**Calculated volume per atom and band gap for crystals that contain magnesium**

Volume per atom and band gap were calculated for 18 crystals that contain magnesium with LDA in Quantum ESPRESSO 7.5 and are collected below. The mean atomic mass column comes from the formula, not from the calculations.

```
crystal                volume per atom (Å³)  mean atomic mass (u)  band gap (eV)
MgRh2O4 (spinel)                       10.8                  42.0          1.059
Mg2TiSn3O10 (Cm)                       12.3                  38.3          2.774
MgSe (R3m)                             25.3                  51.6          2.539
Mg2RuH6 (Fm-3m)                         7.7                  17.3          2.990
MgSc (CsCl type)                       21.6                  34.6          0.000
Mg4Se3O (Pm-3m)                        17.4                  43.8          1.462
MgSiN2 (Pna2_1)                        10.4                  20.1          4.314
CaMgF4 (P4/mmm)                        11.1                  23.4          6.326
MgSe (wurtzite)                        25.3                  51.6          2.541
Rb2MgZnH6 (Fm-3m)                      12.1                  26.7          0.000
SrMg2 (P6_3/mmc)                       29.1                  45.4          0.000
Mg3Al (P6_3/mmc)                       19.8                  25.0          0.000
MgSn2O5 (Cmcm)                         12.7                  42.7          2.065
Mg2TiO4 (spinel)                       10.2                  22.9          4.568
MgPbS2 (P-4m2)                         27.2                  73.9          0.734
MgHgSb (half-Heusler)                  25.4                 115.6          0.000
BaMg2 (P6_3/mmc)                       30.9                  62.0          0.000
CaMg2 (P6_3/mmc)                       26.4                  29.6          0.000
```

Where the volume per atom is larger, the mean atomic mass is mostly higher too. Exception: Mg3Al has the larger volume per atom (19.8 Å³ vs 10.8 Å³ for MgRh2O4), but its mean atomic mass is lower (25.0 u vs 42.0 u). The largest volume per atom belongs to BaMg2 (30.9 Å³) and the smallest to Mg2RuH6 (7.7 Å³). The volume per atom of MgSe (wurtzite) (25.3 Å³) is close to that of MgHgSb (25.4 Å³), but their mean atomic mass values are 51.6 u and 115.6 u.

Expect densities slightly above measured values, since LDA usually gives slightly smaller volumes.